# Calculated static permittivity, electronic permittivity and band gap of crystals that contain caesium

The static permittivity, electronic permittivity and band gap of 7 crystals that contain caesium are listed in the table below. All values were calculated at the PBEsol level with ABINIT 10.8.3.

| crystal | static relative permittivity | electronic relative permittivity | band gap (eV) |
|---|---|---|---|
| Cs2LiBiBr6 (Fm-3m) | 16.6 | 4.000 | 2.84 |
| Cs2AgBiCl6 (Fm-3m) | 13.5 | 4.476 | 1.59 |
| Cs4SnS4 (P-43m) | 9.3 | 3.868 | 2.31 |
| CsBr (CsCl type) | 8.0 | 3.196 | 4.40 |
| CsCl (rock salt) | 6.0 | 2.504 | 4.89 |
| Cs2BrCl (R-3m) | 5.9 | 2.588 | 4.52 |
| CsBr (rock salt) | 5.8 | 2.657 | 4.30 |

The largest band gap in the table is found for CsCl (4.89 eV), and the smallest for Cs2AgBiCl6 (1.59 eV). A tendency for the band gap to be smaller in crystals whose electronic permittivity is higher can be seen in the table.

This tendency does not hold for Cs2LiBiBr6 and Cs4SnS4. Although Cs2LiBiBr6 has the higher electronic permittivity of the two (4.000 against 3.868), its band gap, 2.84 eV, is larger than that of Cs4SnS4, 2.31 eV. For the 4 crystals that contain bromine, the band gap averages 4.01 eV, against 2.93 eV for all other entries.